## Calculated values of formation energy and net spin moment per atom outside the frozen 4f shells, crystals that contain platinum

For 10 crystals that contain platinum, the formation energy and net spin moment per atom outside the frozen 4f shells were calculated with PBE+U in VASP 6.6.1. The results are given below. Unlike the other columns, the mean atomic mass follows from the formula alone.

```
crystal       structure  mean atomic mass (u)  formation energy (eV/atom)  net moment per atom, without frozen 4f (μB)
GdHoPt2Ge4         C2/m                125.36                      -0.836                                          0.0
Pr2NiPtO6        P2_1/c                 63.16                      -2.491                                          0.2
Sm2NiPtO6        P2_1/c                 65.05                      -2.538                                          0.2
Dy2CoPtO6        P2_1/c                 67.50                      -2.601                                          0.3
Sm2CoPtO6        P2_1/c                 65.07                      -2.553                                          0.3
NdEu2Pt9           R-3m                183.66                      -0.783                                          1.2
SmEuPt2Ge2         Pmmn                139.62                      -0.971                                          1.2
Eu2Tm3Pt3      P6_3/mcm                174.49                      -0.854                                          1.8
Eu3Tb5In2Pt2      F-43m                155.86                      -0.616                                          1.9
GdDyPt             Pnma                171.61                      -0.882                                          2.5
```

In general, a higher mean atomic mass goes with a higher formation energy in this table. Compare Dy2CoPtO6 and Pr2NiPtO6: the mean atomic mass is 67.50 u for Dy2CoPtO6 and 63.16 u for Pr2NiPtO6, so Dy2CoPtO6 has the higher mean atomic mass. Its formation energy is nevertheless lower, at -2.601 eV/atom against -2.491 eV/atom.

A further case concerns Eu2Tm3Pt3 and Eu3Tb5In2Pt2. Here Eu2Tm3Pt3 has the higher mean atomic mass, 174.49 u against 155.86 u for Eu3Tb5In2Pt2, and its formation energy (-0.854 eV/atom) is still lower than that of Eu3Tb5In2Pt2 (-0.616 eV/atom). The 4 crystals that contain oxygen have a mean formation energy of -2.546 eV/atom, against -0.824 eV/atom for the others. Across the table, Eu3Tb5In2Pt2 is at the top end of the formation energy range with -0.616 eV/atom, and Dy2CoPtO6 is at the bottom end with -2.601 eV/atom.